Using PBEsol within the unnamed code, we calculated the maximum shift of a host atom and maximum gap near the Fermi level of 6 point defects in crystals that contain nickel. The results are collected in the table.

```
crystal      crystal structure                                     defect  max. shift of a host atom (Å)  max. gap near the Fermi level (eV)
NiF2                  P4_2/mnm                F vacancy, cell of 23 atoms                           0.06                                0.36
ZrHf2Ni4Sb4              I-42m        Sb-on-Hf antisite, cell of 33 atoms                           0.07                                0.39
TiNiO3                     R-3               Ni vacancy, cell of 39 atoms                           0.18                                0.53
Mg6NiO8                  Fm-3m  O vacancy (5-fold site), cell of 59 atoms                           0.23                                0.74
MnNiHO3                 Cmc2_1          Li interstitial, cell of 25 atoms                           0.30                                0.45
Na2AlNiF7                 Imma          Li interstitial, cell of 45 atoms                           0.49                                1.30
```

In general, the maximum shift of a host atom is larger where the maximum gap near the Fermi level is larger, although the relation is not strict. This tendency is not without exceptions. Although the Ni vacancy in TiNiO3 has the larger maximum gap near the Fermi level (0.53 eV against 0.45 eV for the Li interstitial in MnNiHO3), its maximum shift of a host atom of 0.18 Å is smaller than that of the Li interstitial in MnNiHO3, 0.30 Å. Among the crystals considered, the Li interstitial in Na2AlNiF7 has the largest maximum shift of a host atom (0.49 Å), while the F vacancy in NiF2 has the smallest (0.06 Å).